## Distance to the site's neighbours, maximum gap near the Fermi level and change in volume per atom of point defects in crystals that contain gallium

The table below has 11 point defects in crystals that contain gallium in it. The columns are distance to the site's neighbours, maximum gap near the Fermi level and change in volume per atom. None of it is measured. It all comes from PBEsol runs in the unnamed plane-wave code.

| crystal | crystal structure | defect | mean distance to neighbours (Å) | max. gap near the Fermi level (eV) | change in volume (%) |
|---|---|---|---|---|---|
| Na2GaCoO4 | C2/m | N-doped, cell of 32 atoms | 1.892 | 0.56 | 0.460 |
| AlGa3O6 | Cm | 8.33% N | 1.999 | 2.14 | 1.042 |
| AlGaO3 | R32 | 4.17% F | 2.091 | 3.58 | 2.210 |
| Ga4GeO8 | C2/m | Hg-doped, cell of 26 atoms | 2.215 | 0.92 | 5.439 |
| GaAlP2 | I-42d | Si-doped, cell of 32 atoms | 2.279 | 1.19 | -0.946 |
| Ga2AsP | P-4m2 | Ge-doped, cell of 32 atoms | 2.400 | 0.90 | 0.059 |
| Al2GaInP4 | R3m | Cd-doped, cell of 32 atoms | 2.490 | 1.09 | 1.019 |
| Al6GaP7 | Cm | Hg-doped, cell of 42 atoms | 2.502 | 1.34 | 0.771 |
| Ga2Se3 | I4_1md | Cl-doped, cell of 40 atoms | 2.539 | 1.64 | -0.262 |
| GaIn3P4 | Amm2 | 12.5% Se | 2.649 | 0.24 | 3.178 |
| Al2Ga2As3P | P-4m2 | Pb-doped, +0.5% biaxial strain in the (001) plane, cell of 32 atoms | 2.725 | 0.52 | 1.704 |

Which crystal has the largest change in volume per atom? That's Hg-doped Ga4GeO8, at 5.439 %. The smallest belongs to Si-doped GaAlP2, at -0.946 %. What about the change in volume per atom and the maximum gap near the Fermi level? In this table I don't see a clear link between them.